## Crystals that contain germanium: volume per atom, formation energy and density

The numbers in this table are calculated, not measured: volume per atom, formation energy and density for 16 crystals that contain germanium, from PBEsol runs in VASP 6.6.1. The mean atomic mass is not a calculated result. It follows directly from the formula.

\begin{tabular}{lrrrrr}
\hline
crystal & structure & volume per atom (Å³) & formation energy (eV/atom) & mean atomic mass (u) & density (g/cm³) \\
\hline
HfGeO4 & C2/m & 12.684 & -2.628 & 52.52 & 6.9 \\
ZrHfGe2O8 & Cm & 12.642 & -2.611 & 45.25 & 5.9 \\
ZrSiGe2O8 & P3 & 19.387 & -2.333 & 32.71 & 2.8 \\
CaGeSnO5 & C2/c & 12.873 & -2.198 & 38.93 & 5.0 \\
W2SiGeO8 & P3m1 & 21.956 & -1.739 & 49.70 & 3.8 \\
MgAl4GeN6 & Cm & 10.897 & -1.221 & 24.08 & 3.7 \\
Si2GeN4 & spinel & 8.790 & -0.894 & 26.40 & 5.0 \\
Nb3GeN & Cmcm & 14.188 & -0.883 & 73.07 & 8.6 \\
TiCo6Si5Ge & P-6m2 & 11.576 & -0.610 & 47.27 & 6.8 \\
Ti2SiGe3 & C222\_1 & 15.067 & -0.546 & 56.95 & 6.3 \\
MgAg2GeSe4 & Aem2 & 25.499 & -0.345 & 78.57 & 5.1 \\
Mn3Fe6Si2Ge & Immm & 10.703 & -0.339 & 52.39 & 8.1 \\
Si2Ge2Sn & Cm & 23.497 & 0.067 & 64.03 & 4.5 \\
ReGe & P2\_13 & 14.581 & 0.082 & 129.42 & 14.7 \\
Si3Ge4C & R3m & 18.971 & 0.318 & 48.35 & 4.2 \\
Ge2Pb3C & I-4m2 & 26.827 & 0.804 & 129.81 & 8.0 \\
\hline
\end{tabular}

ReGe comes out with the highest density, 14.7 g/cm³. The lowest density belongs to ZrSiGe2O8, at 2.8 g/cm³. On the whole, crystals with a higher mean atomic mass also have a higher density, though not every pair follows this. Si2Ge2Sn and TiCo6Si5Ge don't fit this. The mean atomic mass of Si2Ge2Sn is higher (64.03 u vs. 47.27 u), but its density of 4.5 g/cm³ is lower than the 6.8 g/cm³ of TiCo6Si5Ge. Si2Ge2Sn has the heavier atoms, yet it is less dense than TiCo6Si5Ge. The reason is that they take up more room, 23.497 Å³ per atom against 11.576 Å³, and density is mean atomic mass divided by volume per atom. With mean atomic mass values of 129.42 u and 129.81 u, ReGe and Ge2Pb3C are almost level, yet their densities differ clearly (14.7 g/cm³ against 8.0 g/cm³).